## The band gap on the k-point mesh, volume per atom and maximum atomic spin moment of crystals of space group R-3

This table collects 10 crystals of space group R-3 together with their band gap on the k-point mesh, volume per atom and maximum atomic spin moment. The values come from calculations with PBE+U, run in VASP 6.6.1. A gap below 0.1 eV counts as zero.

```json
[
  {"crystal": "Mn3Ni4AgO12", "gap on the k-point mesh (eV)": 0.00, "volume per atom (Å³)": 9.9, "max. spin moment of an atom (μB)": 3.50},
  {"crystal": "Ni6WO12", "gap on the k-point mesh (eV)": 0.00, "volume per atom (Å³)": 10.3, "max. spin moment of an atom (μB)": 1.51},
  {"crystal": "Cr6ReO12", "gap on the k-point mesh (eV)": 0.37, "volume per atom (Å³)": 10.6, "max. spin moment of an atom (μB)": 3.03},
  {"crystal": "LiTi2Cr6O13", "gap on the k-point mesh (eV)": 0.00, "volume per atom (Å³)": 11.3, "max. spin moment of an atom (μB)": 3.10},
  {"crystal": "TiMnO3", "gap on the k-point mesh (eV)": 2.56, "volume per atom (Å³)": 11.5, "max. spin moment of an atom (μB)": 4.61},
  {"crystal": "SrCr2Co2O8", "gap on the k-point mesh (eV)": 0.74, "volume per atom (Å³)": 12.2, "max. spin moment of an atom (μB)": 3.10},
  {"crystal": "La2MgVO6", "gap on the k-point mesh (eV)": 1.75, "volume per atom (Å³)": 12.3, "max. spin moment of an atom (μB)": 0.98},
  {"crystal": "BaV2Mn2O8", "gap on the k-point mesh (eV)": 2.68, "volume per atom (Å³)": 14.0, "max. spin moment of an atom (μB)": 4.57},
  {"crystal": "MnAgF3", "gap on the k-point mesh (eV)": 1.49, "volume per atom (Å³)": 15.5, "max. spin moment of an atom (μB)": 4.67},
  {"crystal": "CrTl2I6O18", "gap on the k-point mesh (eV)": 0.74, "volume per atom (Å³)": 16.8, "max. spin moment of an atom (μB)": 2.23}
]
```

There is a tendency here: a larger band gap on the k-point mesh usually goes along with a larger volume per atom. The trend is not followed by TiMnO3 and CrTl2I6O18. The band gap on the k-point mesh of TiMnO3 is larger (2.56 eV, against 0.74 eV for CrTl2I6O18), while the volume per atom of TiMnO3, at 11.5 Å³, is smaller than the 16.8 Å³ of CrTl2I6O18. The largest volume per atom belongs to CrTl2I6O18 (16.8 Å³), and the smallest to Mn3Ni4AgO12 (9.9 Å³).